This table covers 9 crystals of two elements. Its columns give the Fermi velocity, mean nearest-neighbour distance and density of states near the Fermi level, computed with AM05 using VASP 6.6.1.

| crystal | mean Fermi velocity (×10⁵ m/s) | mean nearest-neighbour distance (Å) | DOS within 0.2 eV of the Fermi level (states/eV per atom) |
|---|---|---|---|
| AlCu3 (Fm-3m) | 11.867 | 2.4986 | 0.3 |
| Ag3Sb (Pmm2) | 9.329 | 2.9021 | 0.3 |
| Al3Cu (Cmmm) | 10.285 | 2.7232 | 0.4 |
| RhGe (zinc blende) | 8.430 | 2.3551 | 0.4 |
| YGa2 (P6/mmm) | 6.350 | 2.6479 | 0.4 |
| LaAu2 (P6/mmm) | 4.621 | 2.9087 | 0.8 |
| ThAl (Cmcm) | 3.512 | 2.8814 | 1.0 |
| ThAu (Cmcm) | 3.324 | 2.9709 | 1.0 |
| LuN2 (fluorite) | 3.590 | 2.2980 | 1.2 |

In the table, AlCu3 has the highest Fermi velocity. That value is 11.867 ×10⁵ m/s. At the other end sits ThAu, with 3.324 ×10⁵ m/s. Put the Fermi velocity next to the density of states near the Fermi level. Where the Fermi velocity is higher, the density of states near the Fermi level is mostly lower. Not every pair follows this. For LuN2, the Fermi velocity is 3.590 ×10⁵ m/s, above the 3.324 ×10⁵ m/s of ThAu. But the density of states near the Fermi level of LuN2 is 1.2 states/eV per atom, which is higher than the 1.0 states/eV per atom of ThAu.